## Table of density of states near the Fermi level, band gap and minimum optical phonon frequency for crystals of space group R3m

We calculated the density of states near the Fermi level, band gap and minimum optical phonon frequency of 11 crystals of space group R3m with r2SCAN, using the unnamed plane-wave code. The table collects the results.

| crystal | DOS within 0.2 eV of the Fermi level (states/eV per atom) | band gap (eV) | min. optical phonon at Γ (cm⁻¹) |
|---|---|---|---|
| Ga3InBAs5 | 0.0 | 0.000 | 40 |
| ZnTlAsSe | 0.0 | 0.000 | 39 |
| InBAs2 | 0.0 | 0.000 | 64 |
| Hf2GeSn | 0.4 | 0.000 | 96 |
| TaGeC2 | 0.3 | 0.000 | 102 |
| TiMoN | 0.5 | 0.000 | 193 |
| TaWMoC2 | 0.5 | 0.000 | 84 |
| TaVMoC2 | 0.6 | 0.000 | 108 |
| In2AsN | 0.2 | 0.000 | 54 |
| In3BAs2P2 | 0.0 | 0.000 | 38 |
| NbSiC2 | 0.4 | 0.000 | 152 |

Crystals with a higher minimum optical phonon frequency mostly have a higher density of states near the Fermi level too. TaWMoC2 and TaGeC2 are one counterexample. The minimum optical phonon frequency of TaGeC2 (102 cm⁻¹) is higher than that of TaWMoC2 (84 cm⁻¹), but the density of states near the Fermi level of TaGeC2 (0.3 states/eV per atom) is lower than that of TaWMoC2 (0.5 states/eV per atom).

Not all of these crystals are necessarily makeable, and the calculations do not show which are. Some exist only on paper.